For 18 crystals that contain iron I computed the density of states near the Fermi level and maximum atomic spin moment with SCAN in VASP 6.6.1, and the results are collected in the table below. These calculations start from structures that had already been relaxed with r2SCAN. Unlike the other columns, the mean atomic mass is simply worked out from the formula.

```
crystal    structure  DOS within 0.2 eV of the Fermi level (states/eV per atom)  mean atomic mass (u)  max. spin moment of an atom (μB)
NbFePb2O6     P4/mmm                                                       0.12                    66                              4.08
FeRuBi2O6       C2/m                                                       0.30                    67                              4.03
Ba2NbFeO6     P4/mmm                                                       0.15                    52                              4.00
Sr2TaFeO6     P4/mmm                                                       0.14                    51                              4.00
LaAl2FeO6     P4/mmm                                                       0.10                    34                              3.96
MnFeBi         P-62m                                                       0.67                   107                              3.91
Sc2FeRuO6       C2/m                                                       0.25                    34                              3.83
Al2FeRuO6       C2/m                                                       0.35                    31                              3.77
MnFeSb         P-62m                                                       0.68                    78                              3.68
MnFeAs         P-62m                                                       0.30                    62                              3.52
FeCoPdPt        Pmmm                                                       0.45                   104                              3.38
MnFeP          P-62m                                                       0.29                    47                              3.25
FeCo2Pb      Heusler                                                       0.18                    95                              3.14
Fe3Co2Ni      P4/mmm                                                       0.85                    57                              3.04
InFeCo2      Heusler                                                       0.76                    72                              3.00
GaFeCo2      Heusler                                                       0.37                    61                              2.90
LiFeSb        P4/nmm                                                       0.48                    62                              2.86
ZnFeCo2      Heusler                                                       0.93                    60                              2.84
```

Looking at the maximum atomic spin moment, the extremes are NbFePb2O6 at 4.08 μB and ZnFeCo2 at 2.84 μB. There is a general tendency for the maximum atomic spin moment to be smaller where the density of states near the Fermi level is higher, with some exceptions. One pair that goes against the trend is MnFeBi and FeCo2Pb. The density of states near the Fermi level is 0.67 states/eV per atom for MnFeBi and 0.18 states/eV per atom for FeCo2Pb, while the maximum atomic spin moment is 3.91 μB and 3.14 μB, so the maximum atomic spin moment of MnFeBi is larger despite its higher density of states near the Fermi level.